Results for crystals that contain gallium: volume per atom and band gap

For 9 crystals that contain gallium we calculated volume per atom and band gap with r2SCAN, using VASP, and collected the results in the table. The mean atomic mass is not a result of the calculations. It follows directly from the formula.

| crystal | structure | volume per atom (Å³) | band gap (eV) | mean atomic mass (u) |
|---|---|---|---|---|
| Ga3AlN4 | P1 | 11.13 | 2.62 | 36.5 |
| Al2GaP3 | P3m1 | 20.41 | 1.88 | 36.1 |
| Ga3AsP2 | Imm2 | 21.04 | 1.74 | 57.7 |
| Al2GaSb3 | Imm2 | 29.27 | 1.06 | 81.5 |
| LuGaP2 | P4/mmm | 19.68 | 0.00 | 76.7 |
| Ga2SbAs | R3m | 25.81 | 0.00 | 84.0 |
| GaSi | Fd-3m | 17.22 | 0.00 | 48.9 |
| AlGaBi2 | P-4m2 | 32.26 | 0.00 | 128.7 |
| Ga4Sb3As | P3m1 | 27.33 | 0.00 | 89.9 |

In most pairs, the crystal with the higher mean atomic mass also has the larger volume per atom. The tendency does not hold for GaSi and Al2GaP3. The mean atomic mass of GaSi is higher, at 48.9 u against 36.1 u, but its volume per atom is smaller: 17.22 Å³ against 20.41 Å³. For the 3 crystals that contain antimony, the mean volume per atom is 27.47 Å³. For all other crystals it is 20.29 Å³.